Point defects in crystals that contain gold, calculated maximum atomic spin moment and substitution energy

For 8 point defects in crystals that contain gold, maximum atomic spin moment and substitution energy were calculated with PBEsol using VASP. The results are tabulated below.

\begin{tabular}{lrrrr}
\hline
crystal & crystal structure & defect & max. spin moment of an atom (μB) & substitution energy (eV) \\
\hline
ScAuO2 & R-3m & Pb-doped, cell of 28 atoms & 0.1 & 7.5 \\
V2AlAuO7 & C2 & Mo-doped, cell of 33 atoms & 0.2 & 2.1 \\
Na3AuS2 & R-3c & Mn-doped, cell of 24 atoms & 3.7 & 1.4 \\
CuAu3 & P4/mmm & Co-doped, cell of 32 atoms & 1.6 & 0.9 \\
AuPd & R-3m & Ni-doped, +1\% biaxial strain in the (0001) plane, cell of 32 atoms & 0.6 & 0.5 \\
MnAlFeAu & F-43m & Co-doped, cell of 32 atoms & 3.1 & -0.5 \\
MnAuSb & half-Heusler & Ti-doped, cell of 24 atoms & 4.1 & -0.6 \\
AuPt3 & Cu3Au type & Fe-doped, cell of 32 atoms & 3.2 & -1.0 \\
\hline
\end{tabular}

The maximum atomic spin moment and the substitution energy largely run against each other: a larger maximum atomic spin moment usually comes with a lower substitution energy. An exception: the maximum atomic spin moment of Mn-doped Na3AuS2 is larger than that of Ni-doped AuPd (3.7 μB against 0.6 μB), whereas its substitution energy is higher (1.4 eV against 0.5 eV). The substitution energy ranges from -1.0 eV for Fe-doped AuPt3 to 7.5 eV for Pb-doped ScAuO2. The defects are neutral, and their energies are for atoms exchanged with the pure elements.